Calculations with PBEsol in GPAW were carried out for 17 films with (110) faces. The table gives the resulting work function and mean nearest-neighbour distance.

```
crystal         crystal structure                     film  work function (eV)  mean nearest-neighbour distance (Å)
LaC2(110)                  I4/mmm                   11.0 Å               2.535                               1.7366
MoC(110)              zinc blende                    4.9 Å               4.802                               1.9517
TiNiSi(110)          half-Heusler                    5.9 Å               4.241                               2.3201
Ga6Co4Cu5(110)                  –  10 Å, Co at the surface               4.628                               2.3631
TaNbP2(110)                  Pmm2                   10.5 Å               3.990                               2.4665
WMo(110)                     Cmme                    5.1 Å               4.316                               2.4957
Al3Ru2(110)                I4/mmm                    4.3 Å               4.699                               2.5448
TiNbGe4(110)                 F222                    4.3 Å               4.423                               2.5899
Re2W5(110)                   C2/m                    8.6 Å               4.756                               2.6033
BaCaSi4(110)               C222_1                   13.0 Å               2.762                               2.6245
LiZn(110)               CsCl type                   17.2 Å               3.410                               2.6486
Li3Cd(110)                  Fm-3m                    7.0 Å               3.493                               2.7619
Ta5Nb9Ag6(110)                  –  12 Å, Ag at the surface               4.367                               2.7639
Al(110)                       fcc                   11.4 Å               4.183                               2.8045
ZrAu2(110)                 I4/mmm                    5.0 Å               4.364                               2.8349
Sn(110)                  I4_1/amd                    8.2 Å               4.427                               2.9666
KHg2(110)                       –  11 Å, Hg at the surface               2.849                               3.1581
```

The table does not suggest any clear connection between the work function and the mean nearest-neighbour distance. KHg2(110) shows the largest mean nearest-neighbour distance, 3.1581 Å, whereas LaC2(110) shows the smallest, 1.7366 Å. Although the work function is almost identical for MoC(110) and Re2W5(110), at 4.802 eV and 4.756 eV, their mean nearest-neighbour distance differs markedly: 1.9517 Å against 2.6033 Å.